## Results for films that contain mercury: mean nearest-neighbour distance and ionisation energy

For 15 films that contain mercury we compute the mean nearest-neighbour distance and ionisation energy with PBEsol in GPAW 26.7.0. The table gives the values.

```
crystal,crystal structure,film,mean nearest-neighbour distance (Å),ionisation energy (eV)
K2HgAs(10-10),P6_3/mmc,9.0 Å,3.090,2.4
K4HgP2(11-20),R-3m,5.6 Å,2.827,2.1
CdHg2Te3(010),Imm2,20.7 Å,2.789,5.0
CdHg2Te2S(010),–,"14 Å, S at the surface",2.663,5.3
Hg2TeSe(11-20),R3m,9.0 Å,2.652,5.1
HgZnTe2(11-20),R3m,8.9 Å,2.640,5.1
Cd2HgTe2S(010),Imm2,6.7 Å,2.638,5.2
HgSe(11-20),wurtzite,6.5 Å,2.605,5.5
Hg2TeS(11-20),P3m1,4.4 Å,2.524,5.4
MnHgTeSe(11-20),P3m1,4.4 Å,2.522,4.9
Cd2HgSeS2(11-20),P3m1,6.3 Å,2.497,5.7
CdHgS2(100),Pmn2_1,8.3 Å,2.475,5.9
HgS(110),zinc blende,4.2 Å,2.464,5.5
ZnHgS2(11-20),P3m1,5.9 Å,2.323,6.0
Zn2CdHgS4(010),Cm,3.9 Å,2.296,6.2
```

The mean nearest-neighbour distance is largest for K2HgAs(10-10), at 3.090 Å, and smallest for Zn2CdHgS4(010), at 2.296 Å. In most cases a larger mean nearest-neighbour distance comes with a lower ionisation energy. CdHg2Te2S(010) departs from this tendency. Its mean nearest-neighbour distance is larger than that of MnHgTeSe(11-20) (2.663 Å against 2.522 Å), but its ionisation energy is higher (5.3 eV against 4.9 eV).